Listed below are 8 crystals of space group Pnma together with their density and band gap. These quantities were computed at the r2SCAN level, and the unnamed code was used for all calculations.

```
crystal    density (g/cm³)  band gap (eV)
ScAlO3               3.781           4.02
BaCl2                3.888           5.57
Al2GeO4F2            4.164           5.23
BaBr2                4.759           4.80
BaI2                 5.010           3.85
Bi2Se3               7.316           1.28
CoB                  7.665           0.00
MoAs                 8.724           0.00
```

The density ranges from 3.781 g/cm³ for ScAlO3 to 8.724 g/cm³ for MoAs. On the whole, crystals with a higher density are found to have a smaller band gap. An exception is found for Al2GeO4F2 and ScAlO3. The density of Al2GeO4F2 is higher (4.164 g/cm³ against 3.781 g/cm³), yet its band gap is larger (5.23 eV against 4.02 eV). A mean density of 4.552 g/cm³ is obtained for the 3 crystals that contain barium, and one of 6.330 g/cm³ for the remaining crystals.